### Formation energy, density of states near the Fermi level, volume per atom and density for a set of crystals that contain yttrium

Here you find 9 crystals that contain yttrium with their formation energy, density of states near the Fermi level, volume per atom and density, all calculated with r2SCAN using the unnamed code.

```
crystal  structure  formation energy (eV/atom)  DOS within 0.2 eV of the Fermi level (states/eV per atom)  volume per atom (Å³)  density (g/cm³)
LuYB4C4       P4/m                       -0.56                                                      0.165                  9.95              5.9
Y4TaN5          I4                       -1.79                                                      0.235                 13.69              7.4
YWO4          Cmmm                       -2.82                                                      0.404                 12.98              7.2
YGe           Cmcm                       -1.00                                                      0.456                 22.73              5.9
YCu2          Imma                       -0.26                                                      0.620                 17.64              6.8
Y2Ni2Ge       Immm                       -0.64                                                      0.668                 18.14              6.7
Y2Sc2O      P4/mmm                       -1.24                                                      1.034                 21.89              4.3
YScSi       I4/mmm                       -0.75                                                      1.086                 22.91              3.9
LiY6In       P-6m2                       -0.08                                                      1.233                 29.47              4.6
```

No crystal in the table has a density above that of Y4TaN5 (7.4 g/cm³) or below that of YScSi (3.9 g/cm³). I see a tendency for density and volume per atom to move in opposite directions, with some exceptions.

Not every pair fits. The volume per atom of YCu2 is larger than that of LuYB4C4 (17.64 Å³ against 9.95 Å³), although the density of YCu2 is higher (6.8 g/cm³ against 5.9 g/cm³). The atoms of YCu2 have a mean mass of 72.00 u, while those of LuYB4C4 have 35.52 u. This is why YCu2 ends up denser than LuYB4C4 despite its larger volume per atom: density is mean atomic mass divided by volume per atom.